For this report I calculated the longitudinal speed of sound, minimum optical phonon frequency and elastic constant C13 of 8 crystals of space group P4/mmm that contain palladium with PET-OMat-S, using UPET 0.3.1, and the results are collected in the table.

```
crystal   longitudinal speed of sound (km/s)  min. optical phonon at Γ (cm⁻¹)  C13 (GPa)
FeNi6Pd                                5.700                           129.56        150
Co2Pd5Pt                               4.498                            97.55        130
FeAgPd6                                4.394                            97.83        126
Mn2CoPd                                5.306                           151.16        125
FePd6Sb                                4.467                            78.37        124
Zr2ZnPd                                4.357                            80.04        109
InPd2Sn                                3.526                            34.94         91
La2ZnPd                                3.041                            52.30         44
```

Of all the crystals in the table, FeNi6Pd has the highest longitudinal speed of sound (5.700 km/s) and La2ZnPd the lowest (3.041 km/s). When I compared the longitudinal speed of sound with the elastic constant C13, a higher longitudinal speed of sound was most of the time linked to a higher elastic constant C13. I noticed at least one case that does not fit. With 5.306 km/s, the longitudinal speed of sound of Mn2CoPd is higher than the 4.498 km/s of Co2Pd5Pt, but the elastic constant C13 of Mn2CoPd is lower, at 125 GPa against 130 GPa.